# Point defects in crystals that contain selenium compared by distance to the site's neighbours and change in volume per atom

For 14 point defects in crystals that contain selenium, the distance to the site's neighbours and change in volume per atom were computed at the PBE level with the unnamed plane-wave code. The table gives the results.

```
crystal         crystal structure                                                               defect  mean distance to neighbours (Å)  change in volume (%)
Zn2Cd2SeS3                   P3m1                                            N-doped, cell of 32 atoms                             2.05                  -3.3
Sn4TeSe2S5                     Cm                                            P-doped, cell of 24 atoms                             2.64                  -2.0
InCuSe2                     P-4m2                                           Zn-doped, cell of 32 atoms                             2.50                  -1.8
LuYSe2F2                     R-3m                                           Zr-doped, cell of 24 atoms                             2.74                  -1.6
SnPb2TeSe2                   Immm                                           Na-doped, cell of 30 atoms                             3.13                  -0.7
NbAu3Se3S                     R3m                                           Ta-doped, cell of 32 atoms                             2.47                   0.3
Cd5Hg2Te6Se                  Imm2                                           Bi-doped, cell of 28 atoms                             2.89                   0.5
Sn4Te2SeS5                     Cm                                                              16.7% I                             3.21                   0.7
SnPb4Te2Se3                    Cm                                            I-doped, cell of 30 atoms                             3.43                   1.0
MgCdSe2                      P3m1                                           Sb-doped, cell of 36 atoms                             2.79                   1.2
AlAgSe2                I2_12_12_1  Cd-doped, −1.5% biaxial strain in the (100) plane, cell of 32 atoms                             2.74                   1.3
MgZnSe2                    P4/mmm                                           Te-doped, cell of 32 atoms                             2.84                   1.7
Li2ZnSeO                   P4/mmm                                           Mn-doped, cell of 40 atoms                             2.02                   2.2
Zn3Cd8HgSe10S2                 P1                                           Bi-doped, cell of 24 atoms                             2.78                   2.5
```

Across the table, the change in volume per atom and the distance to the site's neighbours vary without a clear connection. The 4 crystals that contain tin have a mean distance to the site's neighbours of 3.10 Å, the others one of 2.58 Å.